Calculations with r2SCAN in VASP 6.6.1 gave the degree of spin polarisation near the Fermi level and maximum atomic spin moment of 10 crystals of space group I4/mmm, which the table reports. The structures used here come from a prior relaxation with PBEsol. The mean atomic mass requires no calculation. It is fixed by the formula.

| crystal | mean atomic mass (u) | degree of spin polarisation (%) | max. spin moment of an atom (μB) |
|---|---|---|---|
| Ni3Cu4 | 61.5 | 40.4 | 0.6 |
| Ce2CuO4 | 58.3 | 86.2 | 0.7 |
| Ti2Co | 51.6 | 0.1 | 1.1 |
| CsFe2As2 | 78.9 | 33.4 | 1.4 |
| CoAg2 | 91.6 | 66.0 | 2.0 |
| CdFe4P4S | 49.2 | 33.2 | 2.2 |
| LaMn2Si2 | 61.0 | 38.5 | 2.3 |
| CaFe2Sb2 | 79.1 | 64.9 | 2.5 |
| HfCr2N3 | 54.1 | 10.1 | 2.8 |
| Fe3Co2 | 57.1 | 37.0 | 2.9 |

As a tendency, the crystals with the higher mean atomic masses also have the higher degrees of spin polarisation near the Fermi level. The tendency does not hold for CsFe2As2 compared with Ce2CuO4. Although the mean atomic mass of CsFe2As2 is higher, at 78.9 u against 58.3 u, its degree of spin polarisation near the Fermi level of 33.4 % is lower than the 86.2 % of Ce2CuO4. The degree of spin polarisation near the Fermi level ranges from 0.1 % for Ti2Co to 86.2 % for Ce2CuO4.